Longitudinal speed of sound, volume per atom, elastic constant C12 and elastic constant C44 of crystals of three elements

Calculated values (PET-MAD-S 1.6, UPET) of the longitudinal speed of sound, volume per atom, elastic constant C12 and elastic constant C44 for 7 crystals of three elements follow.

| crystal | longitudinal speed of sound (km/s) | volume per atom (Å³) | C12 (GPa) | C44 (GPa) |
|---|---|---|---|---|
| ZrAlN2 (R-3m) | 8.569 | 10.268 | 169.62 | 133 |
| ZrNbC2 (P4/mmm) | 8.142 | 12.078 | 181.39 | 140 |
| Na2ClF (P4/mmm) | 5.062 | 17.855 | 26.85 | 13 |
| MgCuSe2 (P3m1) | 4.080 | 23.308 | 43.43 | 12 |
| TaNb2W (Heusler) | 3.970 | 17.510 | 128.15 | 52 |
| In2SbP (R3m) | 3.950 | 30.111 | 34.40 | 21 |
| CdHgS2 (P3m1) | 3.528 | 25.770 | 51.83 | 11 |

On the whole, as volume per atom rises, longitudinal speed of sound falls, with some departures. Na2ClF and TaNb2W do not fit. The volume per atom is larger for Na2ClF (17.855 Å³ against 17.510 Å³), while the longitudinal speed of sound of Na2ClF is higher (5.062 km/s against 3.970 km/s). The largest volume per atom in the table belongs to In2SbP (30.111 Å³), the smallest to ZrAlN2 (10.268 Å³).